Using VASP with PBEsol, I calculated the Fermi velocity and lattice parameter a of 8 crystals of space group P6/mmm that contain phosphorus, and these are the values.

| crystal | mean Fermi velocity (×10⁵ m/s) | a (Å) |
|---|---|---|
| ScP2 | 8.1 | 4.037 |
| MoP2 | 5.9 | 4.052 |
| ZrP2 | 6.9 | 4.060 |
| HfP2 | 7.2 | 4.079 |
| TiP2 | 5.1 | 4.085 |
| ErP2 | 1.5 | 4.089 |
| CrP2 | 3.8 | 4.166 |
| VP2 | 5.0 | 4.222 |

- As a tendency, the crystals whose lattice parameter a is larger have a lower Fermi velocity.
- HfP2 and MoP2 go against this. HfP2 has the larger lattice parameter a of the two (4.079 Å against 4.052 Å), but its Fermi velocity of 7.2 ×10⁵ m/s is higher than the 5.9 ×10⁵ m/s of MoP2.
- In the series TiP2 4.085 Å, ZrP2 4.060 Å, HfP2 4.079 Å, where one element moves down a group, the lattice parameter a does not change in one direction.